**Calculated net spin moment per atom and formation energy of crystals of three elements**

This entry collects the net spin moment per atom and formation energy of 10 crystals of three elements. The values are results of PBE calculations performed with VASP. It should be understood that the mean atomic mass follows from the formula and is not a calculated result.

```
crystal    structure  net moment per atom (μB)  mean atomic mass (u)  formation energy (eV/atom)
Cr3FeC4         Pmmm                     0.669                 32.48                        0.20
V4Mn2Si5        Ibam                     0.000                 41.28                       -0.39
V12AsP6          P-6                     0.000                 45.90                       -0.80
CrCoSi          Pnma                     0.000                 46.34                       -0.41
Nb7Mn6C8        P6/m                     0.337                 51.24                        0.08
Fe2Ni5Rh        Pmmm                     1.229                 63.51                       -0.07
YCr2Ga3       P6/mmm                     0.000                 67.01                       -0.18
Cr2FeAs12     P2_1/c                     0.275                 70.59                       -0.05
Mn3InSn         Pnma                     0.476                 79.67                        0.16
Ta4FeP        P4/mcc                     0.000                135.10                       -0.42
```

Taking separately the 4 crystals that contain iron, one obtains a mean net spin moment per atom of 0.543 μB. The remaining crystals give 0.136 μB. In general, a higher formation energy is accompanied by a larger net spin moment per atom, though the relation is not strict. An exception is found in Nb7Mn6C8 and Fe2Ni5Rh. The formation energy of Nb7Mn6C8 is higher (0.08 eV/atom against -0.07 eV/atom), but its net spin moment per atom, at 0.337 μB, is smaller than that of Fe2Ni5Rh, at 1.229 μB.